### Results for aluminium-doped crystals, distance to the site's neighbours and change in volume per atom

The table lists the distance to the site's neighbours and change in volume per atom of 18 aluminium-doped crystals. All values were calculated with SevenNet-l3i5 in SevenNet 0.13.0.

```
crystal       crystal structure                      defect  mean distance to neighbours (Å)  change in volume (%)
Ni2Si3                 P6_3/mmc  Al-doped, cell of 30 atoms                            2.508                  2.38
VFeB2                      Amm2  Al-doped, cell of 28 atoms                            2.263                  1.40
CoNiSi4                    R-3m  Al-doped, cell of 24 atoms                            2.554                  0.81
Si7Ge3                     Imm2  Al-doped, cell of 30 atoms                            2.464                  0.80
TaSi5C6                    P3m1  Al-doped, cell of 48 atoms                            2.003                  0.74
FeNi                     P4/mmm  Al-doped, cell of 32 atoms                            2.538                  0.51
Si3Ge3N8                    P-6  Al-doped, cell of 28 atoms                            1.857                  0.50
Si3Ge5                       Cm  Al-doped, cell of 32 atoms                            2.472                  0.40
CaGaGe                 P6_3/mmc  Al-doped, cell of 36 atoms                            2.509                  0.03
ZrHfGe2O8                   I-4  Al-doped, cell of 24 atoms                            1.815                 −0.06
MgZn2O3                    P3m1  Al-doped, cell of 36 atoms                            1.817                 −0.53
Zr3Ti2Pb5O15                 Cm  Al-doped, cell of 25 atoms                            1.801                 −0.59
Ti2CdPb                    Pmmm  Al-doped, cell of 32 atoms                            2.970                 −0.68
Cd2Hg2Te3Se                 R3m  Al-doped, cell of 32 atoms                            2.683                 −1.13
Mg2Cd2Te3Se                  C2  Al-doped, cell of 32 atoms                            2.633                 −1.20
PbTe                  rock salt  Al-doped, cell of 32 atoms                            3.029                 −1.53
Sr2HfSnO6                  C2/m  Al-doped, cell of 40 atoms                            1.991                 −1.93
Zn2CdSeS2                  P3m1  Al-doped, cell of 24 atoms                            2.384                 −1.94
```

Of all entries, the distance to the site's neighbours of Al-doped PbTe is largest (3.029 Å). That of Al-doped Zr3Ti2Pb5O15 is smallest (1.801 Å). The change in volume per atom and the distance to the site's neighbours are not related in any clear way here.